### Crystals of space group R3m that contain nitrogen: calculated elastic constant C13 and elastic constant C11

The values in this table were calculated, not taken from elsewhere: elastic constant C13 and elastic constant C11 for 16 crystals of space group R3m that contain nitrogen, from MACE-MPA-0 runs in MACE. Whether all of these crystals can be made was not something the calculations could show, and a few exist only on paper.

```
crystal     C13 (GPa)  C11 (GPa)
In5P4N             46        114
Ni3Sn2IN           46         68
AlInSbN            53         80
AlGa4N5            57        324
Al4As2PN           62        105
Al4SbAs2N          64         35
CdSnN2             82        180
Y2ScGaN4           93        303
AlB4PN4           135        399
Hf3TiC3N          140        535
TiMoN             151        320
ZrHf4C4N          153        541
Zr4HfCN4          172        452
Hf2NbCr2N5        175        398
Ti3NbCN3          182        471
HfWCN             206        435
```

Crystals with a higher elastic constant C11 mostly had a higher elastic constant C13 as well. In5P4N and Al4SbAs2N did not fit this. The elastic constant C11 of In5P4N was higher (114 GPa against 35 GPa), but its elastic constant C13 was lower, 46 GPa against 64 GPa.

Taking only the 5 crystals that contain carbon, I got a mean elastic constant C11 of 487 GPa. The others gave a mean of 211 GPa. AlGa4N5 and TiMoN had nearly the same elastic constant C11 (324 GPa and 320 GPa) but clearly different elastic constant C13: 57 GPa against 151 GPa.